# Table of calculated density, formation energy and density of states near the Fermi level: crystals of three elements

Listed below are 14 crystals of three elements together with their density, formation energy and density of states near the Fermi level. Each value comes from a calculation with PBE in VASP.

| crystal | density (g/cm³) | formation energy (eV/atom) | DOS within 0.2 eV of the Fermi level (states/eV per atom) |
|---|---|---|---|
| CsScCl3 (P6_3/mmc) | 3.1 | -2.012 | 0.46 |
| YNi2P2 (I4/mmm) | 6.3 | -1.035 | 0.32 |
| ZrPtP2 (P4/nmm) | 8.9 | -0.772 | 0.49 |
| TiV2C3 (P-3m1) | 5.5 | -0.634 | 0.45 |
| NbCr3N4 (P4/mmm) | 6.6 | -0.546 | 0.54 |
| TiPdSi2 (Pmn2_1) | 6.0 | -0.516 | 0.43 |
| CoNi2Si6 (P-3m1) | 4.9 | -0.416 | 0.20 |
| Nb2SiC (P-6m2) | 6.7 | -0.304 | 0.45 |
| Co2SiGe (Pmma) | 7.4 | -0.184 | 1.17 |
| TaWMo (Cmmm) | 15.3 | -0.077 | 0.47 |
| Ti2NiMo3 (Cm) | 8.0 | 0.088 | 1.16 |
| CuAu2Sn (P3m1) | 12.6 | 0.109 | 0.39 |
| Mn2CoPd (P-6m2) | 8.2 | 0.131 | 0.64 |
| Ta2SiPb (Pmn2_1) | 12.5 | 0.379 | 0.53 |

The formation energy and the density mostly move in the same direction. A crystal with a higher formation energy usually also has a higher density. Compare CoNi2Si6 and ZrPtP2: the formation energy is higher for CoNi2Si6 (-0.416 eV/atom as opposed to -0.772 eV/atom), yet the density of CoNi2Si6 is lower, at 4.9 g/cm³ against 8.9 g/cm³. Another exception is Mn2CoPd compared with TaWMo. The formation energy of Mn2CoPd is higher, at 0.131 eV/atom versus -0.077 eV/atom, but its density (8.2 g/cm³) is lower than that of TaWMo (15.3 g/cm³).